Each row is one of 18 point defects in crystals that contain oxygen, and the columns give its gap between filled and empty levels, outward shift of the neighbours and maximum shift of a host atom as calculated with PBEsol using VASP 6.6.1.

```
crystal    crystal structure                                                                               defect  gap between filled and empty levels (eV)  mean outward shift of neighbours (Å)  max. shift of a host atom (Å)
RbNaH2O2                  Pm                                            O vacancy (6-fold site), cell of 35 atoms                                       2.4                                -1.070                           1.07
LaAl2BiO6              I-42m                                                         Al vacancy, cell of 39 atoms                                       0.0                                 0.096                           0.56
Sr2HfSnO6               I4/m                                                  Hf-on-Sr antisite, cell of 30 atoms                                       0.0                                -0.265                           0.54
GeO2                   I-42d                                                          O vacancy, cell of 23 atoms                                       3.7                                -0.266                           0.44
Mg2SiO4               spinel                                                  Si-on-Mg antisite, cell of 28 atoms                                       1.6                                 0.082                           0.32
Mg4SiGeO8               P3m1                                    Si-on-Mg antisite (site 1 of 2), cell of 28 atoms                                       1.0                                 0.117                           0.31
ZrO2                P4_2/nmc                                                         Zr vacancy, cell of 23 atoms                                       0.2                                 0.059                           0.27
SiO2                   I-4m2                                            O vacancy (site 3 of 3), cell of 29 atoms                                       4.8                                -0.262                           0.26
HfO2                I4_1/amd                                                         Hf vacancy, cell of 29 atoms                                       0.2                                 0.193                           0.25
Hf2SiGeO8                I-4                                           O vacancy (next to 1 Si), cell of 23 atoms                                       2.4                                -0.215                           0.22
Be5SO4                   R3m                                           Be vacancy (site 1 of 5), cell of 39 atoms                                       0.0                                 0.156                           0.19
Mg2Ti3O8              P6_3mc                                  O vacancy (next to 1 Mg and 3 Ti), cell of 25 atoms                                       0.8                                -0.012                           0.14
HfTi3O8                 C222                                            O vacancy (site 2 of 3), cell of 35 atoms                                       0.0                                 0.096                           0.13
Mg3ZnO4                 Pmm2  O vacancy (site 1 of 4), +0.75% biaxial strain in the (010) plane, cell of 31 atoms                                       1.7                                -0.019                           0.12
ZrHf2TiO8               Cmmm                                                  Ti-on-Hf antisite, cell of 24 atoms                                       2.3                                -0.076                           0.11
LiCu3O2                 R-3m                                                         Li vacancy, cell of 23 atoms                                       0.0                                -0.107                           0.11
La3YO6                  P3m1                                            O vacancy (site 6 of 6), cell of 29 atoms                                       0.5                                 0.023                           0.08
WMoO6                   P4cc                                                   Mo-on-W antisite, cell of 32 atoms                                       0.6                                -0.010                           0.02
```

There is no clear tendency between outward shift of the neighbours and maximum shift of a host atom among these crystals.